A table of density of states near the Fermi level, distance to the site's neighbours, substitution energy and change in volume per atom for silver-doped crystals

For 15 silver-doped crystals, the density of states near the Fermi level, distance to the site's neighbours, substitution energy and change in volume per atom were calculated with PBEsol in VASP, and the table gathers the results.

```
crystal	crystal structure	defect	DOS within 0.4 eV of the Fermi level (states/eV per atom)	mean distance to neighbours (Å)	substitution energy (eV)	change in volume (%)
Al2Cu	P-3m1	Ag-doped, +2% biaxial strain in the (0001) plane, cell of 27 atoms	0.3	2.77	0.17	0.82
YIr2	cubic Laves	Ag-doped, cell of 24 atoms	0.7	2.70	1.05	0.69
MgGaAu	P-62m	Ag-doped, cell of 27 atoms	0.3	2.74	0.75	-0.35
HfTiC	Cmmm	Ag-doped, cell of 24 atoms	0.6	2.23	2.74	0.25
ZnPd6Pb	P4/mmm	Ag-doped, cell of 32 atoms	0.8	2.79	1.11	-1.29
Li	hcp	Ag-doped, cell of 72 atoms	0.5	2.90	-0.45	-1.39
In3Au2Sb	R3m	Ag-doped, cell of 24 atoms	0.4	2.88	0.50	0.14
Rh	fcc	Ag-doped, cell of 27 atoms	1.4	2.71	1.21	0.79
HfTiB4	P6/mmm	Ag-doped, cell of 24 atoms	0.2	2.45	6.57	2.54
GaInPt	half-Heusler	Ag-doped, cell of 24 atoms	0.4	2.69	0.89	-0.61
Ni2Ir3RuSi3	P3m1	Ag-doped, cell of 36 atoms	0.7	2.67	1.58	0.90
SrPd2	cubic Laves	Ag-doped, cell of 24 atoms	0.4	2.76	0.49	1.02
CuSe2	Pnnm	Ag-doped, cell of 24 atoms	0.5	2.68	0.30	2.25
Y3Pd4	R-3	Ag-doped, cell of 28 atoms	0.6	2.98	1.02	0.62
CoNi3Si8	Pm-3m	Ag-doped, cell of 24 atoms	0.3	2.49	3.55	4.56
```

At the top stands Ag-doped Y3Pd4, whose distance to the site's neighbours of 2.98 Å is the largest in the table. At the other end lies Ag-doped HfTiC, at 2.23 Å. A higher substitution energy generally goes with a smaller distance to the site's neighbours here, although individual crystals may not follow it. One pair that goes against it is Ag-doped ZnPd6Pb and Ag-doped CuSe2. Although Ag-doped ZnPd6Pb has the higher substitution energy, 1.11 eV compared with 0.30 eV, its distance to the site's neighbours of 2.79 Å is larger than the 2.68 Å of Ag-doped CuSe2.

These are neutral defects. Their energies are calculated for atoms exchanged with the pure elements.